### A table of crystals of space group P3m1 that contain palladium with their elastic constant C12, formation energy, elastic constant C33 and elastic constant C11

We list below the elastic constant C12, formation energy, elastic constant C33 and elastic constant C11 of 15 crystals of space group P3m1 that contain palladium. None of these numbers is measured: all come from PET-OMat-S calculations run in UPET 0.3.1.

```
crystal        C12 (GPa)  formation energy (eV/atom)  C33 (GPa)  C11 (GPa)
AgAuPdSn            83.0                       0.026        121       63.1
Pd2Ir2SiGe         178.4                      −0.333        129      277.6
Ag2PdSn             64.7                      −0.063        129       84.0
InAuPdSb            70.6                      −0.316        138       87.9
Ni2AgAuPd2Sn2       79.2                      −0.037        158       96.7
CuAuPdSn            99.3                      −0.047        158       85.1
In2AuPd2            79.0                      −0.403        172      121.7
AgAu3Pd            116.8                       0.090        180      118.8
V3Pd3Pt2Ge2        121.2                      −0.041        185      111.2
Ni2Cu3Pd4Sn3       124.3                      −0.231        220      196.6
Pd2RuMo3Si3        171.0                       0.057        225      215.3
NiAuPd2            143.6                       0.049        246      217.0
MnFePd9Pt          111.9                      −0.136        254      245.4
FeCoPd             105.8                       0.065        286      223.8
CoNiPd2            139.6                       0.053        291      268.2
```

- There is a tendency for the elastic constant C12 and the elastic constant C11 to rise together: crystals with a higher elastic constant C12 usually have a higher elastic constant C11.
- One exception: AgAuPdSn has a higher elastic constant C12 than InAuPdSb (83.0 GPa against 70.6 GPa), while its elastic constant C11 is lower (63.1 GPa against 87.9 GPa).
- Compare also CuAuPdSn with In2AuPd2: with 99.3 GPa against 79.0 GPa, the elastic constant C12 of CuAuPdSn is higher, and still the elastic constant C11 of CuAuPdSn is lower, at 85.1 GPa against 121.7 GPa for In2AuPd2.
- The elastic constant C12 ranges from 64.7 GPa for Ag2PdSn up to 178.4 GPa for Pd2Ir2SiGe.

Some of these crystals exist only on paper, and calculations like these do not show which of them can be made.